Table of density, formation energy and volume per atom for crystals of three elements

Values of density, formation energy and volume per atom for 16 crystals of three elements are given below. They were computed with MACE using MACE-MPA-0. The column for mean atomic mass is computed from the formula alone.

| crystal | mean atomic mass (u) | density (g/cm³) | formation energy (eV/atom) | volume per atom (Å³) |
|---|---|---|---|---|
| LaGeB12 (P4/mmm) | 24.4 | 3.94 | −0.1258 | 10.28 |
| Mg3ZnO4 (Cmmm) | 25.3 | 4.30 | −2.4885 | 9.76 |
| NbSi5C6 (P3m1) | 25.4 | 3.76 | −0.1689 | 11.24 |
| CaCu2O3 (Pmmn) | 35.9 | 4.65 | −1.5011 | 12.80 |
| Zr3HfAl12 (Amm2) | 48.5 | 4.71 | −0.4536 | 17.11 |
| NbMoN2 (P-3m1) | 54.2 | 8.59 | −0.6602 | 10.49 |
| La5AlO9 (R3) | 57.7 | 5.98 | −3.4897 | 16.03 |
| LiCd2P2 (I4/mmm) | 58.7 | 4.70 | −0.0805 | 20.74 |
| YCo2Ge2 (I4/mmm) | 70.4 | 7.32 | −0.6184 | 15.97 |
| In3AsN2 (I-4m2) | 74.6 | 6.24 | 0.0777 | 19.85 |
| La2Br3Cl3 (P-3) | 78.0 | 4.34 | −2.3824 | 29.81 |
| BaHfS3 (I4/mcm) | 82.4 | 5.54 | −1.8383 | 24.69 |
| VBiSe4 (Cmmm) | 96.0 | 5.91 | −0.2787 | 26.95 |
| TbCdAs (P-6m2) | 115.4 | 8.25 | −0.5117 | 23.22 |
| LaAgSb2 (P4/nmm) | 122.6 | 7.50 | −0.7574 | 27.12 |
| AgAuSn3 (C2) | 132.2 | 9.03 | −0.0480 | 24.32 |

The data show a general tendency for density to increase as mean atomic mass increases. BaHfS3 and NbMoN2 do not follow this tendency. The mean atomic mass of BaHfS3 is higher (82.4 u vs. 54.2 u), yet its density is lower than that of NbMoN2 (5.54 g/cm³ vs. 8.59 g/cm³). Volume per atom: 24.69 Å³ for BaHfS3, 10.49 Å³ for NbMoN2. This difference outweighs the heavier atoms of BaHfS3, which is therefore the less dense crystal. The highest density in the table is that of AgAuSn3 (9.03 g/cm³), the lowest that of NbSi5C6 (3.76 g/cm³).